## Mean nearest-neighbour distance, minimum direct gap and density of crystals that contain zinc

Below are the mean nearest-neighbour distance, minimum direct gap and density of 12 crystals that contain zinc. They were calculated with optB88-vdW. The program was CP2K. Unlike the other columns, the mean atomic mass does not come from the calculations. It is read off the formula.

```json
[
  {"crystal": "Zn3HgTe4", "structure": "P3m1", "mean nearest-neighbour distance (Å)": 2.72, "minimum direct gap (eV)": 0.198, "mean atomic mass (u)": 113, "density (g/cm³)": 5.9},
  {"crystal": "Zn2SiGeAs4", "structure": "I-4", "mean nearest-neighbour distance (Å)": 2.44, "minimum direct gap (eV)": 0.237, "mean atomic mass (u)": 66, "density (g/cm³)": 4.7},
  {"crystal": "ZnSnP2", "structure": "P-4m2", "mean nearest-neighbour distance (Å)": 2.45, "minimum direct gap (eV)": 0.371, "mean atomic mass (u)": 62, "density (g/cm³)": 4.3},
  {"crystal": "ZnHgPb6Te8", "structure": "P2/m", "mean nearest-neighbour distance (Å)": 3.00, "minimum direct gap (eV)": 0.443, "mean atomic mass (u)": 158, "density (g/cm³)": 7.3},
  {"crystal": "ZnHgSn2O4", "structure": "P4mm", "mean nearest-neighbour distance (Å)": 2.19, "minimum direct gap (eV)": 0.455, "mean atomic mass (u)": 71, "density (g/cm³)": 6.5},
  {"crystal": "ZnPbTe2", "structure": "P-6m2", "mean nearest-neighbour distance (Å)": 2.83, "minimum direct gap (eV)": 0.699, "mean atomic mass (u)": 132, "density (g/cm³)": 5.5},
  {"crystal": "ZnGeP2", "structure": "I-42d", "mean nearest-neighbour distance (Å)": 2.38, "minimum direct gap (eV)": 1.006, "mean atomic mass (u)": 50, "density (g/cm³)": 4.0},
  {"crystal": "InGaZnO4", "structure": "R3m", "mean nearest-neighbour distance (Å)": 2.01, "minimum direct gap (eV)": 1.057, "mean atomic mass (u)": 45, "density (g/cm³)": 6.1},
  {"crystal": "Zn3PbTe4", "structure": "P3m1", "mean nearest-neighbour distance (Å)": 2.75, "minimum direct gap (eV)": 1.130, "mean atomic mass (u)": 114, "density (g/cm³)": 5.6},
  {"crystal": "ZnGeO3", "structure": "R-3", "mean nearest-neighbour distance (Å)": 1.92, "minimum direct gap (eV)": 2.215, "mean atomic mass (u)": 37, "density (g/cm³)": 6.0},
  {"crystal": "ZnWO4", "structure": "P2/c", "mean nearest-neighbour distance (Å)": 1.88, "minimum direct gap (eV)": 3.002, "mean atomic mass (u)": 52, "density (g/cm³)": 7.7},
  {"crystal": "Mg3ZnSi4N8", "structure": "P1", "mean nearest-neighbour distance (Å)": 1.83, "minimum direct gap (eV)": 4.117, "mean atomic mass (u)": 23, "density (g/cm³)": 3.5}
]
```

The mean nearest-neighbour distance ranges from 1.83 Å for Mg3ZnSi4N8 to 3.00 Å for ZnHgPb6Te8. In most cases, the crystal with the higher mean atomic mass also has the larger mean nearest-neighbour distance. ZnHgSn2O4 and ZnSnP2 form an exception. ZnHgSn2O4 has the higher mean atomic mass of the two, with 71 u against 62 u. Its mean nearest-neighbour distance, however, is smaller, with 2.19 Å against 2.45 Å. The comparison of ZnWO4 with InGaZnO4 also runs against the tendency. The mean atomic mass is 52 u for ZnWO4 and 45 u for InGaZnO4, so it is higher for ZnWO4. The mean nearest-neighbour distance is 1.88 Å for ZnWO4 and 2.01 Å for InGaZnO4, so it is smaller for ZnWO4.